# Volume per atom, density of states near the Fermi level and Drude plasma energy of crystals that contain nickel

Each row is one of 20 crystals that contain nickel. The columns give the volume per atom, density of states near the Fermi level and Drude plasma energy. These are calculated values (r2SCAN, the unnamed code).

```
crystal     structure  volume per atom (Å³)  DOS within 0.2 eV of the Fermi level (states/eV per atom)  Drude plasma energy (eV)
NiAuSn4        P4/mmm                22.684                                                        0.4                     6.607
NiSnSb         Pmn2_1                20.779                                                        0.3                     4.927
In4NiPd        P4/mmm                20.673                                                        0.4                     7.359
NiI         rock salt                20.123                                                        0.8                     5.817
BaNi2P2        I4/mmm                18.353                                                        0.7                     4.968
Ni3Sn2Sb       P6/mmm                17.129                                                        0.6                     5.227
Ga3Ni2          P-3m1                13.581                                                        0.3                     5.553
NiPdGe         P4/nmm                13.495                                                        0.2                     3.401
CoNiW2           Pmmm                12.958                                                        0.6                     5.537
NbNi2Rh        P4/mmm                12.907                                                        0.4                     2.943
Al3NiIrRu        P4mm                12.833                                                        0.2                     4.662
AlNiRh           P3m1                12.742                                                        0.5                     5.507
Ni2Ru2SiGe       P4mm                12.674                                                        0.5                     3.168
ZrZnNi4         F-43m                12.595                                                        0.6                     2.909
Al3Ni2Rh        P-3m1                12.341                                                        0.5                     6.287
ZrNi4Cu         F-43m                12.332                                                        0.6                     3.828
AlNiCu2         F-43m                11.652                                                        0.4                     7.964
Al2Ni3Cu       P4/mmm                11.425                                                        0.5                     5.692
Ni4Mo            I4/m                11.325                                                        1.0                     3.255
NiCu3           P-6m2                11.143                                                        0.5                     6.556
```

We find no clear link between volume per atom and Drude plasma energy in this data.